This table holds the effective hole masses for 8 crystals that contain lead. None of it is measured: the numbers were computed with r2SCAN, using GPAW. The crystal structures were relaxed beforehand with rev-vdW-DF2, not with the method used for these values. The mean atomic mass is not a calculated result. It follows directly from the formula.

| crystal | structure | hole mass (mₑ) | mean atomic mass (u) |
|---|---|---|---|
| SnPbI4 | P2/m | 0.81 | 138.92 |
| Pb4TeSe3 | P4mm | 0.17 | 149.16 |
| SnPbCl4 | P2/m | 1.27 | 77.95 |
| SnPbBr4 | P2/m | 0.98 | 107.59 |
| Sn2Pb2Se3S | Pm | 0.19 | 115.10 |
| Zn2PbTe3 | P3m1 | 0.42 | 120.13 |
| MgPbO2 | P4mm | 1.30 | 65.88 |
| SnPbSeS | Pm | 0.34 | 109.24 |

Where the effective hole mass is larger, the mean atomic mass is usually lower. Take SnPbI4 (effective hole mass 0.81 mₑ, mean atomic mass 138.92 u) and Sn2Pb2Se3S (effective hole mass 0.19 mₑ, mean atomic mass 115.10 u). The first has the larger effective hole mass, but its mean atomic mass is higher, which goes against the trend. The mean effective hole mass is 0.23 mₑ among the 3 crystals that contain selenium and 0.96 mₑ among the rest.